## Isotopically pure lattice thermal conductivity at 300 K, transverse speed of sound and lattice parameter a computed for a set of crystals with the cubic perovskite structure that contain fluorine

For this entry we calculated the isotopically pure lattice thermal conductivity at 300 K, transverse speed of sound and lattice parameter a of 8 crystals with the cubic perovskite structure that contain fluorine, using PBEsol as implemented in VASP.

| crystal | lattice thermal conductivity at 300 K, single isotopes (W/(m K)) | transverse speed of sound (km/s) | a (Å) |
|---|---|---|---|
| CsMgF3 | 3.63 | 2.9 | 4.174 |
| RbMgF3 | 5.03 | 3.3 | 4.055 |
| BaLiF3 | 2.81 | 3.0 | 3.955 |
| CsCdF3 | 1.48 | 2.2 | 4.471 |
| CsCaF3 | 2.42 | 2.6 | 4.498 |
| KMgF3 | 6.16 | 3.9 | 3.985 |
| ZnTlF3 | 1.76 | 2.0 | 4.117 |
| RbZnF3 | 3.02 | 2.8 | 4.111 |

There is a rough trend in the table: a higher transverse speed of sound mostly comes with a higher isotopically pure lattice thermal conductivity at 300 K. Take BaLiF3 (transverse speed of sound 3.0 km/s, isotopically pure lattice thermal conductivity at 300 K 2.81 W/(m K)) and CsMgF3 (transverse speed of sound 2.9 km/s, isotopically pure lattice thermal conductivity at 300 K 3.63 W/(m K)). The first has the higher transverse speed of sound, but its isotopically pure lattice thermal conductivity at 300 K is lower, which goes against the trend.